Crystals that contain vanadium: calculated maximum atomic spin moment and degree of spin polarisation near the Fermi level

The table below gives maximum atomic spin moment and degree of spin polarisation near the Fermi level for 7 crystals that contain vanadium. All values were obtained from r2SCAN+D3(BJ)-ATM calculations carried out in the unnamed plane-wave code. The crystal structures had been relaxed with PBE+D3(BJ) before these calculations.

| crystal | structure | max. spin moment of an atom (μB) | degree of spin polarisation (%) |
|---|---|---|---|
| NbVSe2S2 | P3m1 | 0.947 | 10 |
| VSnS4 | P2/m | 1.096 | 73 |
| HfVS4 | P2/m | 1.135 | 89 |
| VPtSe3S | P3m1 | 1.460 | 75 |
| LaVS4 | P2/m | 1.570 | 79 |
| LaVSe4 | P2/m | 1.613 | 79 |
| LaVTe4 | P2/m | 1.770 | 60 |

Within this table, the degree of spin polarisation near the Fermi level and the maximum atomic spin moment show no clear relation. The values of the degree of spin polarisation near the Fermi level span a range between NbVSe2S2, at 10 %, and HfVS4, at 89 %.